The following table collects the calculated density and mean nearest-neighbour distance of 14 crystals of three elements. The calculations were carried out in UPET at the PET-OMat-S+D3(BJ) level.

```
crystal   structure  density (g/cm³)  mean nearest-neighbour distance (Å)
TaSbO5         I4mm            4.863                                1.909
ZrSn3Se8      P-3m1            5.849                                2.716
LaTaO4         R-3m            8.609                                2.133
Mg7Te6Se       R-3m            4.897                                2.899
SiGe2Sn          Cm            4.893                                2.464
Al6WO12         R-3            5.107                                1.882
ScAgI4         P2/m            5.404                                2.899
CaTiO3         P4mm            3.808                                1.980
HfSeS           R3m            7.106                                2.599
Zn4SeS3        P3m1            4.473                                2.344
GaAlAs2       I-42d            4.477                                2.456
ZnCdTe2       P-4m2            5.740                                2.694
Cd2SeS       Pmc2_1            5.179                                2.570
Ca2SbI         P3m1            3.626                                3.074
```

The highest density in the table belongs to LaTaO4, with 8.609 g/cm³, and the lowest to Ca2SbI, with 3.626 g/cm³. A relation between the density and the mean nearest-neighbour distance is not apparent from these data. Although the density of TaSbO5 (4.863 g/cm³) is close to that of SiGe2Sn (4.893 g/cm³), their mean nearest-neighbour distance differs markedly: 1.909 Å against 2.464 Å.